Calculated volume per atom, density and density of states near the Fermi level of crystals that contain rhodium

Here are 6 crystals that contain rhodium, each with its volume per atom, density and density of states near the Fermi level as calculated using SCAN+rVV10 in VASP 6.6.1.

| crystal | volume per atom (Å³) | density (g/cm³) | DOS within 0.2 eV of the Fermi level (states/eV per atom) |
|---|---|---|---|
| Pt3Rh (P4/mmm) | 14.40 | 19.8 | 1.68 |
| Pt2Rh (I4/mmm) | 14.29 | 19.1 | 1.71 |
| Rh2Ir (Immm) | 13.47 | 16.4 | 0.98 |
| Rh2Ru (Immm) | 13.40 | 12.7 | 0.86 |
| PdRh2 (Immm) | 13.85 | 12.5 | 1.63 |
| NiRh2 (Immm) | 12.48 | 11.7 | 1.52 |

As a loose trend, the volume per atom is larger in those crystals whose density is higher. The trend is not without exceptions. The density of Rh2Ir is higher than that of PdRh2, 16.4 g/cm³ compared with 12.5 g/cm³, but the volume per atom of Rh2Ir is smaller: 13.47 Å³ against 13.85 Å³. Mean atomic mass divided by volume per atom gives the density. Working in u and Å³, the ratio needs multiplying by 1.6605 to come out in g/cm³. Pt3Rh has the largest volume per atom in the table, 14.40 Å³, and NiRh2 the smallest volume per atom, 12.48 Å³.